**Calculated longitudinal speed of sound and formation energy of crystals that contain boron**

We calculated the longitudinal speed of sound and formation energy of 7 crystals that contain boron with PBEsol, using VASP 6.6.1, and collected the results in the table.

```json
[
  {"crystal": "Al2BN3", "structure": "P3m1", "longitudinal speed of sound (km/s)": 10.7, "formation energy (eV/atom)": -1.16},
  {"crystal": "Y2HfB6", "structure": "R-3m", "longitudinal speed of sound (km/s)": 8.1, "formation energy (eV/atom)": -0.75},
  {"crystal": "InBN2", "structure": "I-42d", "longitudinal speed of sound (km/s)": 7.7, "formation energy (eV/atom)": -0.40},
  {"crystal": "GaInBN3", "structure": "Imm2", "longitudinal speed of sound (km/s)": 7.4, "formation energy (eV/atom)": -0.25},
  {"crystal": "Mg2Ni3B", "structure": "R-3m", "longitudinal speed of sound (km/s)": 6.8, "formation energy (eV/atom)": -0.23},
  {"crystal": "AlGaB2As4", "structure": "P-42m", "longitudinal speed of sound (km/s)": 6.1, "formation energy (eV/atom)": 0.00},
  {"crystal": "InBSb2", "structure": "P-4m2", "longitudinal speed of sound (km/s)": 4.0, "formation energy (eV/atom)": 0.40}
]
```

Ordering the crystals by formation energy gives exactly the reverse of their order by longitudinal speed of sound, without exception. InBSb2 has the highest formation energy, 0.40 eV/atom, and Al2BN3 the lowest, -1.16 eV/atom.